The table lists Debye temperature and maximum zone-centre phonon frequency without LO shift for 17 crystals that contain boron. All values were calculated with PET-OMat-S in UPET.

| crystal | elastic Debye temperature (K) | max. phonon at Γ, no LO shift (cm⁻¹) |
|---|---|---|
| MnWB2 (Amm2) | 591 | 732.49 |
| Fe2CoNiB2 (Fmm2) | 613 | 528.44 |
| In4B4Sb5As3 (Pmm2) | 207 | 499.31 |
| Li2InBS4 (I-4) | 325 | 603.85 |
| InB4P5 (Cm) | 689 | 734.16 |
| FeAuB8 (C2/m) | 642 | 1076.73 |
| SrB6 (Pm-3m) | 867 | 1187.12 |
| Ta5SiB2 (I4/mcm) | 480 | 577.45 |
| Mg2MnB6 (C2/m) | 1057 | 884.47 |
| TbCoAgB2 (I-4m2) | 409 | 641.40 |
| WB2 (P6/mmm) | 479 | 812.71 |
| La3AlB (Pm-3m) | 194 | 179.58 |
| B3SbAsP (P3m1) | 617 | 760.54 |
| TaVB2 (R-3m) | 578 | 674.87 |
| B6PN5 (R3) | 1614 | 1091.73 |
| Mg3FeB8 (Cmmm) | 1013 | 875.52 |
| CoPdB2 (P2_1/m) | 480 | 929.99 |

Crystals with a higher maximum zone-centre phonon frequency without LO shift mostly have a higher Debye temperature as well. The trend does not hold for WB2 and Fe2CoNiB2. Although the maximum zone-centre phonon frequency without LO shift of WB2 is higher (812.71 cm⁻¹ versus 528.44 cm⁻¹), its Debye temperature is lower (479 K versus 613 K). The 3 crystals that contain phosphorus have a mean Debye temperature of 973 K, the others one of 567 K.